## Calculated mean nearest-neighbour distance, heat capacity at 300 K and shear modulus of elemental crystals

PBEsol calculations in Quantum ESPRESSO give the mean nearest-neighbour distance, heat capacity at 300 K and shear modulus of the 7 elemental crystals listed here.

```
crystal  structure  mean nearest-neighbour distance (Å)  isobaric heat capacity at 300 K (J/(K·mol of atoms))  shear modulus (GPa)
Ir             hcp                                 2.71                                                    25                161.7
Ge        P4_32_12                                 2.48                                                    24                 47.7
Ti             hcp                                 2.84                                                    24                 45.2
Y              hcp                                 3.47                                                    26                 27.2
Se          P3_121                                 2.44                                                    25                 19.7
La             hcp                                 3.66                                                    26                 13.1
Ba             hcp                                 4.34                                                    26                  3.2
```

The largest mean nearest-neighbour distance in the table belongs to Ba, 4.34 Å, the smallest to Se, 2.44 Å. The mean nearest-neighbour distance mostly rises with the heat capacity at 300 K: a higher heat capacity at 300 K tends to mean a larger mean nearest-neighbour distance. One exception is Se. Its heat capacity at 300 K is higher than that of Ti, 25 J/(K·mol of atoms) against 24 J/(K·mol of atoms), but its mean nearest-neighbour distance is smaller, 2.44 Å against 2.84 Å.